Table of density of states near the Fermi level and density for crystals of three elements

This table contains calculated values of density of states near the Fermi level and density for 6 crystals of three elements. The calculations used LDA and were carried out in GPAW 26.7.0. The mean atomic mass follows from the chemical formula and is therefore not an output of the calculations.

```
crystal	DOS within 0.2 eV of the Fermi level (states/eV per atom)	density (g/cm³)	mean atomic mass (u)
Ni4CuSn5 (P4/m)	0.519	9.43	89
Ta3SiC2 (P-3m1)	0.451	13.11	99
BaNi2As2 (I4/mmm)	0.752	7.13	81
Ti3TaSi4 (Pmmm)	0.563	6.40	55
Cu3PdAs2 (P-4m2)	0.344	8.86	74
Hf2TiC3 (P-3m1)	0.145	10.84	73
```

- In general, where the density is higher, the density of states near the Fermi level is lower.
- Ni4CuSn5 and Cu3PdAs2 deviate from this tendency. Ni4CuSn5 has the higher density of the two (9.43 g/cm³ against 8.86 g/cm³), yet its density of states near the Fermi level is higher than that of Cu3PdAs2 (0.519 states/eV per atom against 0.344 states/eV per atom).
- The highest density in the table belongs to Ta3SiC2 (13.11 g/cm³), the lowest to Ti3TaSi4 (6.40 g/cm³).

Volumes obtained with LDA are usually slightly smaller than measured ones. The densities are correspondingly slightly too high.